### Crystals of space group R3m: computed mean nearest-neighbour distance and product of resistivity and mean free path

For 14 crystals of space group R3m we compute the mean nearest-neighbour distance and product of resistivity and mean free path with PBE in VASP. The table gives the values. We compute the mean atomic mass from the formula rather than from the simulations.

```
crystal  mean nearest-neighbour distance (Å)  resistivity × mean free path (×10⁻¹⁶ Ω m²)  mean atomic mass (u)
VWAsC                                 2.2300                                      12.942                    80
In2AsN                                2.3483                                      55.685                    80
TiCrC                                 2.0086                                      11.425                    37
VWCO                                  2.0740                                      10.769                    66
HfWMoC2                               2.1599                                       9.379                    96
AlInSbN                               2.1747                                      34.646                    69
AlCu3Ag                               2.6108                                       9.743                    65
TiAl2Co                               2.5602                                      11.233                    40
InBSbN                                1.9022                                      51.523                    65
TiMoC                                 2.1070                                      13.713                    52
Ga2BiAs                               2.5720                                     100.872                   106
TiWC                                  2.1113                                      14.254                    81
TiAl2Cu                               2.6977                                      15.171                    41
WMoN                                  2.1627                                      10.713                    98
```

We find no clear connection between the mean nearest-neighbour distance and the product of resistivity and mean free path here.